Calculated lattice parameter a, maximum zone-centre phonon frequency without LO shift and formation energy of crystals of space group Fm-3m that contain oxygen

The calculations used SevenNet-l3i5 in SevenNet 0.13.0 and cover 10 crystals of space group Fm-3m that contain oxygen. For each, the table gives the lattice parameter a, maximum zone-centre phonon frequency without LO shift and formation energy.

\begin{tabular}{lrrr}
\hline
crystal & a (Å) & max. phonon at Γ, no LO shift (cm⁻¹) & formation energy (eV/atom) \\
\hline
ScTaGe2O6 & 8.0305 & 893.97 & -1.95 \\
NbAlPb2O6 & 7.9405 & 781.55 & -2.09 \\
Li2TaNbO6 & 7.9470 & 948.47 & -2.44 \\
La2ScGaO6 & 7.9742 & 785.09 & -2.99 \\
GeAsO3 & 7.7777 & 671.84 & -0.65 \\
TiAlBi2O6 & 7.7458 & 772.83 & -1.99 \\
Sc6In2O & 8.9971 & 329.85 & -1.00 \\
Ca2MgTeO6 & 7.8864 & 822.33 & -2.22 \\
NaNb2BiO6 & 8.1101 & 792.34 & -2.00 \\
HfTiPb2O6 & 8.1186 & 802.34 & -2.42 \\
\hline
\end{tabular}

Across the table, the lattice parameter a spans from 7.7458 Å for TiAlBi2O6 up to 8.9971 Å for Sc6In2O. We find no clear link between the lattice parameter a and the maximum zone-centre phonon frequency without LO shift in this set. Separating the 3 crystals that contain scandium from the rest gives mean lattice parameter a values of 8.3339 Å and 7.9323 Å, respectively.